Below are the change in volume per atom, distance to the site's neighbours and density of states near the Fermi level of 6 point defects in crystals that contain titanium. We calculated them with optPBE-vdW, using VASP.

```
crystal  crystal structure                      defect  change in volume (%)  mean distance to neighbours (Å)  DOS within 0.4 eV of the Fermi level (states/eV per atom)
Ti2GaN            P6_3/mmc                       25% C                   1.4                           2.1064                                                        0.5
TiAl3           Cu3Au type  Nb-doped, cell of 32 atoms                   0.2                           2.8374                                                        0.6
TiPd2               I4/mmm  Au-doped, cell of 27 atoms                   0.6                           2.9455                                                        0.6
Ti2In5              P4/mbm  Cd-doped, cell of 28 atoms                  -0.1                           3.0841                                                        0.7
Ti3In             P6_3/mmc  Ga-doped, cell of 24 atoms                  -1.7                           2.8844                                                        1.3
Ti                     hcp  Al-doped, cell of 36 atoms                  -0.3                           2.8785                                                        1.3
```

Of all the crystals here, Ti2GaN with 25% C has the largest change in volume per atom: 1.4 %. At the other end sits Ga-doped Ti3In, with -1.7 %. Compare the density of states near the Fermi level with the change in volume per atom. In most cases the crystal whose density of states near the Fermi level is higher has the smaller change in volume per atom.